Survey of band gaps across crystals that contain aluminium

We consider 12 crystals that contain aluminium. Their band gaps were computed in GPAW at the PBE+D3(BJ) level and are listed below. The crystal structures had been relaxed beforehand with PBE. The mean atomic mass in the table was not computed. It is fixed by the chemical formula.

| crystal | structure | mean atomic mass (u) | band gap (eV) |
|---|---|---|---|
| AlGaO3 | R3 | 28.9 | 3.6 |
| AlIn2SbAs2 | I-4m2 | 88.0 | 0.0 |
| Al3GaO6 | R-3 | 24.7 | 4.6 |
| GaAlN2 | F-43m | 31.2 | 2.6 |
| Al6SbAs4P | Cm | 51.2 | 1.3 |
| AlIn3As2N2 | P3m1 | 68.7 | 0.0 |
| Al2Ga3InAs4N2 | Cm | 58.8 | 0.0 |
| AlGa3Sb4 | P3m1 | 90.4 | 0.0 |
| AlGa5As6 | P31m | 68.8 | 0.4 |
| Al3InAs4 | Amm2 | 61.9 | 1.0 |
| AlInO3 | C2/m | 38.0 | 2.2 |
| AlIn5N6 | P3m1 | 57.1 | 0.0 |

Crystals with a higher mean atomic mass tend to have a smaller band gap. The rule is not strict. Compare AlGa5As6 and Al2Ga3InAs4N2. The mean atomic mass of AlGa5As6 is higher, at 68.8 u against 58.8 u. Yet its band gap is larger: 0.4 eV against 0.0 eV.

Another exception appears when Al3InAs4 is compared with AlIn5N6. Al3InAs4 has a higher mean atomic mass (61.9 u against 57.1 u). Its band gap is still larger (1.0 eV against 0.0 eV). Of the crystals listed, 3 contain oxygen. Their mean band gap is 3.5 eV. The mean for the remainder is 0.6 eV.